**Results for point defects in crystals that contain nitrogen: change in volume per atom, distance to the site's neighbours and maximum gap near the Fermi level**

We calculated the change in volume per atom, distance to the site's neighbours and maximum gap near the Fermi level of 8 point defects in crystals that contain nitrogen with PBE, using GPAW, and collect the results here.

```
crystal   crystal structure                      defect  change in volume (%)  mean distance to neighbours (Å)  max. gap near the Fermi level (eV)
ZnSiN2                  R3m                       25% B                -5.467                             1.44                                 1.3
BN                 wurtzite   S-doped, cell of 36 atoms                 4.322                             1.80                                 4.1
Si3N4                 I-43d                    16.7% Al                 3.176                             1.85                                 3.8
Si3Ge3N8                 Cc   V-doped, cell of 28 atoms                 0.561                             1.86                                 1.5
Si5GeN8                  Pm                     12.5% C                 2.321                             1.87                                 2.3
Si2GeN4                 R3m   S-doped, cell of 28 atoms                 5.217                             2.24                                 0.9
YScInN3                Imm2  Sn-doped, cell of 30 atoms                -0.169                             2.31                                 1.2
YSc2InN4              I-4m2  Sn-doped, cell of 32 atoms                 0.301                             2.35                                 0.5
```

Of all the crystals listed, S-doped BN has the largest maximum gap near the Fermi level (4.1 eV) and Sn-doped YSc2InN4 the smallest (0.5 eV). On the whole, a larger maximum gap near the Fermi level goes with a smaller distance to the site's neighbours, but not in every case. The trend does not hold for Si3N4 with 16.7% Al and ZnSiN2 with 25% B. With 3.8 eV against 1.3 eV, Si3N4 with 16.7% Al has the larger maximum gap near the Fermi level, and still its distance to the site's neighbours, at 1.85 Å, is larger than that of ZnSiN2 with 25% B, at 1.44 Å.